Volume per atom, lattice thermal conductivity at 300 K, band gap and density across crystals of space group P3m1

Here are 8 crystals of space group P3m1 with their volume per atom, lattice thermal conductivity at 300 K, band gap and density. The values come from r2SCAN calculations run in the unnamed code.

| crystal | volume per atom (Å³) | lattice thermal conductivity at 300 K (W/(m K)) | band gap (eV) | density (g/cm³) |
|---|---|---|---|---|
| SiGe2Pb3 | 31.274 | 19 | 0.0 | 7.0 |
| GaIn5N6 | 14.892 | 50 | 0.2 | 6.8 |
| GaIn3N4 | 14.535 | 57 | 0.3 | 6.7 |
| GaIn5Sb6 | 34.210 | 10 | 0.0 | 5.6 |
| GaIn5As6 | 27.570 | 16 | 0.0 | 5.5 |
| SiGe2Sn3 | 28.245 | 37 | 0.0 | 5.2 |
| GaIn5P6 | 24.845 | 40 | 0.8 | 4.6 |
| GaIn3P4 | 24.379 | 38 | 0.9 | 4.6 |

As a rule, though with exceptions, the volume per atom is smaller where the lattice thermal conductivity at 300 K is higher. This does not hold for SiGe2Pb3 and GaIn5As6, though: the lattice thermal conductivity at 300 K of SiGe2Pb3 is higher (19 W/(m K) compared with 16 W/(m K)), yet its volume per atom is larger than that of GaIn5As6 (31.274 Å³ compared with 27.570 Å³). Of all the crystals here, GaIn5Sb6 has the lowest lattice thermal conductivity at 300 K, 10 W/(m K), and GaIn3N4 the highest, 57 W/(m K).